The distance to the site's neighbours and change in volume per atom of 13 silver-doped crystals have been calculated with MACE-MPA-0, using MACE 0.3.16. The results are collected in the following table.

```
crystal     crystal structure                                                              defect  mean distance to neighbours (Å)  change in volume (%)
Li                        hcp                                          Ag-doped, cell of 72 atoms                           2.9381                  -0.9
In2Au            antifluorite                                          Ag-doped, cell of 24 atoms                           2.8992                   0.1
SrTiO3       cubic perovskite                                          Ag-doped, cell of 40 atoms                           2.8405                  -0.3
Cu3Sn2Bi                P-3m1                                          Ag-doped, cell of 36 atoms                           2.7442                  -1.3
ZnSnSb2                 I-42d                                          Ag-doped, cell of 32 atoms                           2.7031                   0.5
Hf2CuAuSi4              P-4m2                                          Ag-doped, cell of 32 atoms                           2.6814                   1.2
Fe3Ni                   Fm-3m                                          Ag-doped, cell of 32 atoms                           2.5779                   1.9
PdPtSi           half-Heusler                                          Ag-doped, cell of 24 atoms                           2.5427                   1.0
CoNiSi4                P4/mmm                                          Ag-doped, cell of 24 atoms                           2.5427                   3.8
Re2C                 P6_3/mmc                                          Ag-doped, cell of 24 atoms                           2.3268                   0.3
MgZnO2                   P3m1  Ag-doped, +3% biaxial strain in the (0001) plane, cell of 36 atoms                           2.2818                   1.0
Mg4SiGeO8                Ima2                                          Ag-doped, cell of 28 atoms                           2.2777                   3.4
MgScGaO4                  R3m                                          Ag-doped, cell of 28 atoms                           2.2243                   2.2
```

Crystals with a larger change in volume per atom tend to have a smaller distance to the site's neighbours. An exception is found in Ag-doped Hf2CuAuSi4 and Ag-doped Re2C: the change in volume per atom of Ag-doped Hf2CuAuSi4 is larger (1.2 % against 0.3 %), yet its distance to the site's neighbours is larger (2.6814 Å against 2.3268 Å). For Ag-doped CoNiSi4 a change in volume per atom of 3.8 % was obtained, the largest in the set, and for Ag-doped Cu3Sn2Bi one of -1.3 %, the smallest.